The ionisation energy and mean nearest-neighbour distance of films with (100) faces

This table gives 15 films with (100) faces and their ionisation energy and mean nearest-neighbour distance. All values come from PBEsol calculations run in the unnamed plane-wave code.

```
crystal          crystal structure    film  ionisation energy (eV)  mean nearest-neighbour distance (Å)
SrCaSb(100)                 I4/mmm   9.7 Å                    2.65                                 3.22
SrCl2(100)                    Pnnm  13.2 Å                    7.52                                 2.83
Al2CuAgTe4(100)              I-42m   9.1 Å                    4.98                                 2.55
Zn2GeSnAs4(100)                I-4  14.4 Å                    5.01                                 2.45
ThSO(100)                   P4/nmm   3.9 Å                    6.50                                 2.45
Ag2S(100)                 P4_32_12   8.9 Å                    5.43                                 2.43
Mg2ZnSe2S(100)              Cmc2_1  18.5 Å                    6.06                                 2.41
LaBiTeO2(100)                 I4mm   8.1 Å                    3.97                                 2.39
Ag2SiSe3(100)               Cmc2_1  12.0 Å                    5.38                                 2.36
BeAg2SnSe4(100)                I-4   5.9 Å                    5.34                                 2.36
Zn4TeSe2S(100)               I-42m  14.2 Å                    4.77                                 2.36
CuSbS2(100)                   Pnma   9.0 Å                    5.13                                 2.33
Cu2GeSe2S(100)              Cmc2_1  11.5 Å                    4.76                                 2.27
CsRbO2(100)                   Imm2   4.2 Å                    1.97                                 2.08
Sc2O3(100)                    C2/m  11.3 Å                    6.52                                 2.04
```

No clear link between the mean nearest-neighbour distance and the ionisation energy appears in these data.